# Crystals of space group P-6m2 that contain nitrogen, calculated lattice parameters a

This table holds calculated lattice parameters a for 10 crystals of space group P-6m2 that contain nitrogen. The calculations used PBE+D3 and were run in CP2K. The atomic mass column is taken from the formula. It was not calculated.

| crystal | a (Å) | mean atomic mass (u) |
|---|---|---|
| AlB7N8 | 2.6083 | 13.4 |
| AlBN2 | 2.8630 | 16.5 |
| AlBPN | 3.1571 | 20.7 |
| ZnSiN2 | 3.1757 | 30.4 |
| GaBPN | 3.2084 | 31.4 |
| AlBAsN | 3.2544 | 31.7 |
| ZnGeN2 | 3.3053 | 41.5 |
| InBPN | 3.4301 | 42.7 |
| AlBSbN | 3.4822 | 43.4 |
| ZnSnN2 | 3.5283 | 53.0 |

The lattice parameter a ranges from 2.6083 Å for AlB7N8 to 3.5283 Å for ZnSnN2. The lattice parameter a and the mean atomic mass put the crystals in the same order without exception. The lattice parameter a grows at each step down the group in the series ZnSiN2 3.1757 Å, ZnGeN2 3.3053 Å, ZnSnN2 3.5283 Å. The 5 crystals that contain aluminium have a mean lattice parameter a of 3.0730 Å. The others have a mean of 3.3296 Å.